### Films that contain zinc with their calculated mean nearest-neighbour distance, ionisation energy and electron affinity

Below are 9 films that contain zinc with their mean nearest-neighbour distance, ionisation energy and electron affinity. The values come from LDA calculations run in Quantum ESPRESSO 7.5.

\begin{tabular}{lrrrrr}
\hline
crystal & crystal structure & film & mean nearest-neighbour distance (Å) & ionisation energy (eV) & electron affinity (eV) \\
\hline
ZnCdO2(11-20) & R3m & 10.0 Å & 1.953 & 5.98 & 5.32 \\
InGaZnO4(11-20) & R3m & 8.2 Å & 1.924 & 6.35 & 4.87 \\
MgZn2O3(100) & C2/m & 8.9 Å & 2.012 & 4.99 & 4.47 \\
ZnHgTeSe(11-20) & R3m & 6.4 Å & 2.503 & 5.42 & 4.30 \\
Zn3Cd2Se2S3(11-20) & R3m & 5.9 Å & 2.319 & 6.15 & 4.10 \\
Zn2GeS4(101) & I-42m & 14.0 Å & 2.220 & 6.39 & 4.01 \\
Zn3Hg2Te4Se(010) & Imm2 & 4.3 Å & 2.551 & 5.05 & 3.96 \\
Zn5Se2S3(11-20) & R3m & 7.6 Å & 2.278 & 6.08 & 3.80 \\
LiZnSb(11-20) & P6\_3mc & 8.7 Å & 2.616 & 4.21 & 3.58 \\
\hline
\end{tabular}

There is a broad trend in the table. A larger mean nearest-neighbour distance tends to go with a smaller electron affinity, though not in every case. Not every crystal fits. ZnHgTeSe(11-20) has the larger mean nearest-neighbour distance (2.503 Å, against 2.220 Å for Zn2GeS4(101)) but the larger electron affinity (4.30 eV, against 4.01 eV).